### Results for point defects in crystals that contain zinc: substitution energy, distance to the site's neighbours and change in volume per atom

The table below lists the substitution energy, distance to the site's neighbours and change in volume per atom of 9 point defects in crystals that contain zinc, calculated with MACE-MPA-0 in MACE 0.3.16.

| crystal | crystal structure | defect | substitution energy (eV) | mean distance to neighbours (Å) | change in volume (%) |
|---|---|---|---|---|---|
| Zn2Al3InO8 | Cm | Au-doped, cell of 28 atoms | 4.587 | 2.248 | 2.01 |
| MgZnO2 | R-3m | Ga-doped, cell of 28 atoms | 0.509 | 2.087 | 0.72 |
| ZnO | wurtzite | Ta-doped, cell of 36 atoms | 0.543 | 1.897 | 4.32 |
| ZnCdTe2 | R3m | Sb-doped, cell of 28 atoms | 1.961 | 3.029 | 1.47 |
| Zn4SeS3 | R3m | Cu-doped, cell of 32 atoms | 1.268 | 2.336 | −0.01 |
| MgZn3Hg2S6 | Cm | Cd-doped, cell of 24 atoms | 0.399 | 2.537 | 2.20 |
| Mg2ZnCd2S5 | Imm2 | Te-doped, cell of 30 atoms | 1.122 | 2.764 | 2.68 |
| ZnSnSb2 | I-42d | Te-doped, cell of 32 atoms | −0.194 | 2.847 | 0.44 |
| ZnSiN2 | R3m | O-doped, cell of 28 atoms | −2.713 | 1.654 | 0.08 |

No clear trend linked the substitution energy to the change in volume per atom in this set of crystals. The change in volume per atom ranged from −0.01 % for Cu-doped Zn4SeS3 to 4.32 % for Ta-doped ZnO. The energies listed are for neutral defects, taking the pure elements as the source and sink of atoms.